# Films with (110) faces: calculated band gap, ionisation energy and electron affinity

We report the band gap, ionisation energy and electron affinity of 6 films with (110) faces, calculated at the PBE+D3(BJ) level with SIESTA. The calculations employ structures relaxed in advance with PBE.

```
crystal,crystal structure,film,band gap (eV),ionisation energy (eV),electron affinity (eV)
LiPN2(110),I-42d,8.1 Å,2.9,6.05,3.2
InAs(110),zinc blende,4.4 Å,1.7,5.06,3.4
CsRbSnBr6(110),F-43m,15.7 Å,1.4,6.36,4.9
InCuSe2(110),I-42d,6.2 Å,0.9,5.11,4.2
Mg3ZnO4(110),P4/mmm,8.5 Å,2.6,4.84,2.3
Ga2O3(110),C2/m,9.0 Å,1.8,6.77,5.0
```

On the whole, the data show a positive tendency, with a higher ionisation energy mostly found alongside a larger electron affinity. InAs(110) and LiPN2(110) run counter to this tendency. The electron affinity of InAs(110) (3.4 eV) exceeds that of LiPN2(110) (3.2 eV), whereas the ionisation energy of InAs(110) (5.06 eV) is lower than that of LiPN2(110) (6.05 eV). Values of the ionisation energy range from 4.84 eV for Mg3ZnO4(110) to 6.77 eV for Ga2O3(110).